Crystals of space group Pnnm: calculated formation energy and minimum direct gap

Gathered in the table are 8 crystals of space group Pnnm, together with their formation energy and minimum direct gap as calculated with GPAW using PBE.

```
crystal   formation energy (eV/atom)  minimum direct gap (eV)
FeSe2                         -0.357                      0.9
RuAs2                         -0.378                      0.8
RuSe2                         -0.409                      1.1
PtO2                          -0.473                      0.8
InS                           -0.526                      1.7
KNa2AuO2                      -1.077                      2.1
La4S3N2                       -1.927                      1.7
Al2O3                         -2.856                      3.4
```

Those 3 crystals in the table that contain oxygen show a mean minimum direct gap of 2.1 eV, the rest one of 1.2 eV. Taken together, the entries show the formation energy falling as the minimum direct gap grows in most cases, so that a larger minimum direct gap mostly goes with a lower formation energy. One departure from the trend concerns FeSe2 and PtO2. Although the minimum direct gap of FeSe2 is larger, at 0.9 eV compared with 0.8 eV, its formation energy is higher, -0.357 eV/atom against -0.473 eV/atom.